### Point defects in crystals that contain bismuth: distance to the site's neighbours, substitution energy and change in volume per atom

For 10 point defects in crystals that contain bismuth, the table gives the distance to the site's neighbours, substitution energy and change in volume per atom as calculated with rVV10 in the unnamed plane-wave code.

| crystal | crystal structure | defect | mean distance to neighbours (Å) | substitution energy (eV) | change in volume (%) |
|---|---|---|---|---|---|
| Bi3SbTe6 | R3m | Hf-doped, cell of 40 atoms | 2.9625 | -0.804 | -0.368 |
| GeBi2Te4 | R-3m | Ti-doped, cell of 28 atoms | 2.9169 | -0.443 | -1.494 |
| BiTe | P-3m1 | S-doped, cell of 36 atoms | 2.8465 | -0.189 | -1.097 |
| GeBi2Sb2Te7 | P3m1 | Sn-doped, cell of 36 atoms | 3.1910 | -0.096 | -0.147 |
| Pb2Bi2Te5 | P-3m1 | In-doped, cell of 36 atoms | 2.9482 | 0.204 | -0.623 |
| SiBi4Te7 | P-3m1 | Sb-doped, cell of 48 atoms | 3.2031 | 0.234 | -0.044 |
| Bi3Se4 | R-3m | I-doped, cell of 28 atoms | 3.3274 | 0.521 | 2.180 |
| Bi2Sb2Te3Se3 | R3m | As-doped, cell of 40 atoms | 2.8083 | 0.804 | -1.298 |
| BiSb5Te6Se3 | Cm | Si-doped, cell of 30 atoms | 2.9621 | 1.020 | -1.291 |
| Ge3Bi2Te6 | Cm | B-doped, cell of 33 atoms | 2.2333 | 2.244 | -0.746 |

Across the table, substitution energy and distance to the site's neighbours vary without a clear pattern between them.

The defects are neutral, and their energies refer to atoms exchanged with the pure elements.